**The band gap, effective electron mass and effective hole mass of crystals of three elements**

For 10 crystals of three elements, the band gap, effective electron mass and effective hole mass were calculated with optB88-vdW, using SIESTA. The table collects the results. The geometries are those obtained by relaxing each crystal with r2SCAN. The column of mean atomic masses is derived from the formulas rather than computed.

| crystal | mean atomic mass (u) | band gap (eV) | electron mass (mₑ) | hole mass (mₑ) |
|---|---|---|---|---|
| ZnCdTe2 (Cm) | 108 | 0.8 | 0.069 | 0.19 |
| Ba2AuN (R3m) | 121 | 0.9 | 0.235 | 1.13 |
| GaB4As5 (Cm) | 49 | 0.9 | 0.297 | 0.25 |
| Ba3In2O6 (I4/mmm) | 67 | 1.0 | 0.298 | 1.00 |
| GaAlAs2 (R3m) | 62 | 1.0 | 0.066 | 0.16 |
| GaAlP2 (R3m) | 40 | 1.6 | 0.353 | 0.27 |
| HfGe3O8 (P-42m) | 44 | 1.8 | 0.302 | 1.68 |
| HfSnO3 (cubic perovskite) | 69 | 1.9 | 0.257 | 0.40 |
| TiSn3O8 (P3m1) | 44 | 2.1 | 0.469 | 3.34 |
| Al2Si2O7 (Fd-3m) | 20 | 3.9 | 0.382 | 1.41 |

The largest effective hole mass belongs to TiSn3O8 (3.34 mₑ), the smallest effective hole mass to GaAlAs2 (0.16 mₑ). As a rule, though not without exceptions, a larger effective electron mass goes with a larger effective hole mass in this table. GaAlP2 and Ba2AuN go against the tendency. With 0.353 mₑ against 0.235 mₑ, the effective electron mass of GaAlP2 is larger, while its effective hole mass, 0.27 mₑ, is smaller than that of Ba2AuN, 1.13 mₑ. The effective electron mass hardly separates GaB4As5 from HfGe3O8 (0.297 mₑ against 0.302 mₑ). Their effective hole masses, 0.25 mₑ and 1.68 mₑ, differ clearly.